The table lists the band gap and density of 6 crystals of space group Fm-3m that contain nitrogen, as calculated with PBE in GPAW 26.7.0. The mean atomic masses are obtained from the formulas, not from the calculations.

```
crystal       mean atomic mass (u)  band gap (eV)  density (g/cm³)
Fe8CN                           47           0.00             7.11
Sc7ZrN8                         32           0.00             4.68
Ca6SbAsN2                       47           0.60             3.44
Cs2CdFeGe6N6                    60           1.43             3.19
Cs2CdFeSi6N6                    43           1.71             2.52
Cs2CdFeC6N6                     37           4.08             3.11
```

As a general tendency, the band gap is smaller where the density is higher. The tendency does not hold for every pair. For Cs2CdFeC6N6, the density is higher than for Cs2CdFeSi6N6 (3.11 g/cm³ and 2.52 g/cm³), but the band gap is larger (4.08 eV and 1.71 eV). For Cs2CdFeC6N6 4.08 eV, Cs2CdFeSi6N6 1.71 eV, Cs2CdFeGe6N6 1.43 eV, where one element is replaced by the next one down its group, the band gap decreases at each step. PBE usually gives volumes slightly larger than measured, and hence densities slightly too low.